Films that contain antimony and their work function, surface energy, mean nearest-neighbour distance and density of states near the Fermi level

Below you'll find work function, surface energy, mean nearest-neighbour distance and density of states near the Fermi level for 9 films that contain antimony. These are calculated values. I used VASP 6.6.1 with PBEsol.

| crystal | crystal structure | film | work function (eV) | surface energy (J/m²) | mean nearest-neighbour distance (Å) | DOS within 0.2 eV of the Fermi level (states/eV per atom) |
|---|---|---|---|---|---|---|
| Cr3NiSb4(10-10) | P-3m1 | 3.4 Å | 4.606 | 1.0 | 2.50 | 0.680 |
| NiSb2(010) | Pnnm | 6.3 Å | 4.447 | 1.1 | 2.49 | 0.906 |
| GaInSb2(010) | Cm | 5.7 Å | 4.362 | 0.3 | 2.91 | 0.391 |
| AlGa2Sb2As(100) | I-4m2 | 5.3 Å | 4.359 | 0.3 | 2.73 | 0.333 |
| CrSb2(001) | Pnnm | 7.9 Å | 4.333 | 1.0 | 2.64 | 0.670 |
| YSb(001) | rock salt | 18.3 Å | 4.247 | 0.6 | 3.03 | 0.128 |
| MgSb2(010) | P2_1/m | 6.1 Å | 4.061 | 0.5 | 2.87 | 0.350 |
| SnSb(100) | I-4m2 | 6.0 Å | 4.007 | 0.3 | 3.05 | 0.514 |
| La2Sb(100) | I4/mmm | 9.1 Å | 2.871 | 0.9 | 3.22 | 1.332 |

The work function ranges from 2.871 eV for La2Sb(100) to 4.606 eV for Cr3NiSb4(10-10). Crystals with a larger work function mostly have a smaller mean nearest-neighbour distance. It's a tendency, not a rule. The trend breaks for GaInSb2(010) and CrSb2(001). Their work functions are 4.362 eV and 4.333 eV, their mean nearest-neighbour distances 2.91 Å and 2.64 Å. So GaInSb2(010) has the larger work function but a larger mean nearest-neighbour distance.